For 14 crystals that contain silicon, the minimum optical phonon frequencies were calculated with rev-vdW-DF2 using CP2K. The results are collected in the following table. The column for mean atomic mass requires no calculation of the kind described above. It is determined by the formula.

| crystal | mean atomic mass (u) | min. optical phonon at Γ (cm⁻¹) |
|---|---|---|
| SiTeH2 (P4/mmm) | 39 | 39.4 |
| MoSi2 (I4/mmm) | 51 | 262.0 |
| Ta2Si (antifluorite) | 130 | 116.3 |
| Si3Sn4C (Pm) | 71 | 33.4 |
| TiNiSi (half-Heusler) | 45 | 294.5 |
| Si5GeC4 (I-4) | 26 | 222.6 |
| ZrSiN2 (P4/mmm) | 37 | -358.3 |
| Si2SnC (Fmm2) | 47 | 138.6 |
| SiGe (wurtzite) | 50 | 69.6 |
| WSiGe (I4mm) | 95 | 172.7 |
| CoSi (P2_13) | 44 | 183.0 |
| SiGe3 (C2/m) | 61 | 79.5 |
| SiSe2 (Ibam) | 62 | 54.2 |
| TiSiC2 (P-6m2) | 25 | -277.7 |

Within this set, the mean atomic mass shows no evident dependence on the minimum optical phonon frequency. The highest minimum optical phonon frequency in the table belongs to TiNiSi, at 294.5 cm⁻¹. The lowest belongs to ZrSiN2, at -358.3 cm⁻¹. For clarity: imaginary phonon frequencies are recorded in the table as negative numbers. A structure with such frequencies is not stable in the form considered.